Listed here are 6 crystals that contain caesium together with their effective electron mass and band gap, which were computed with LDA using VASP 6.6.1. The crystal structures used here had been relaxed beforehand with PBE. The mean atomic mass needs no calculation of the crystal and is obtained from the formula alone.

| crystal | electron mass (mₑ) | mean atomic mass (u) | band gap (eV) |
|---|---|---|---|
| CsS2O6 (R-3m) | 0.257 | 32.6 | 0.7 |
| CsSrCl3 (P1) | 0.405 | 65.4 | 4.6 |
| CsKPdBr4 (Pmmm) | 0.968 | 85.4 | 1.2 |
| CsAlH4 (Cmc2_1) | 1.002 | 27.3 | 2.5 |
| CsAlH4 (Pnma) | 1.026 | 27.3 | 4.6 |
| CsTlSnF6 (P3m1) | 1.436 | 63.3 | 4.8 |

At one end of the range stands CsTlSnF6, whose effective electron mass of 1.436 mₑ is the largest in the table, and at the other end CsS2O6, with 0.257 mₑ. In general, a larger effective electron mass goes along with a larger band gap in this set. CsAlH4 (Cmc2_1) and CsSrCl3 go against this: CsAlH4 (Cmc2_1) has the larger effective electron mass of the two (1.002 mₑ against 0.405 mₑ), yet its band gap is smaller (2.5 eV against 4.6 eV).